## Table of maximum atomic spin moment, maximum gap near the Fermi level and substitution energy for zinc-doped crystals

This table contains 10 zinc-doped crystals together with their maximum atomic spin moment, maximum gap near the Fermi level and substitution energy. None of the values were taken from elsewhere, since I calculated all of them with PBE in VASP 6.6.1.

| crystal | crystal structure | defect | max. spin moment of an atom (μB) | max. gap near the Fermi level (eV) | substitution energy (eV) |
|---|---|---|---|---|---|
| Sc2MnSe4 | I4_1/amd | Zn-doped, cell of 28 atoms | 4.2 | 0.254 | −0.40 |
| NaMnO2 | P2/c | Zn-doped, cell of 32 atoms | 3.5 | 0.202 | 1.57 |
| GaInO3 | C2/m | Zn-doped, cell of 30 atoms | 0.2 | 1.335 | 2.86 |
| KAuCl4 | P2_1/c | Zn-doped, cell of 24 atoms | 0.2 | 2.445 | −0.63 |
| Al2Ga2SiO8 | Cm | Zn-doped, cell of 26 atoms | 0.2 | 2.975 | 5.90 |
| Ga4GeO8 | C2/m | Zn-doped, cell of 26 atoms | 0.2 | 1.926 | 2.91 |
| Al2GaInO6 | Cm | Zn-doped, cell of 30 atoms | 0.1 | 2.372 | 5.49 |
| ScAl2InO6 | R3 | Zn-doped, cell of 40 atoms | 0.1 | 3.089 | 7.05 |
| ScPO4 | I-4 | Zn-doped, cell of 24 atoms | 0.1 | 5.014 | 7.52 |
| ScGaO3 | R-3 | Zn-doped, cell of 40 atoms | 0.1 | 3.870 | 6.99 |

In general I found that a larger maximum atomic spin moment goes together with a smaller maximum gap near the Fermi level, but not in every case. For Zn-doped Al2Ga2SiO8 and Zn-doped Al2GaInO6, the relation is reversed. The maximum atomic spin moment of Zn-doped Al2Ga2SiO8 is larger (0.2 μB against 0.1 μB), but its maximum gap near the Fermi level is larger (2.975 eV against 2.372 eV). Of all the crystals in the table, Zn-doped ScPO4 has the largest maximum gap near the Fermi level (5.014 eV) and Zn-doped NaMnO2 the smallest (0.202 eV).

The defects are neutral, and their energies are for atoms exchanged with the pure elements.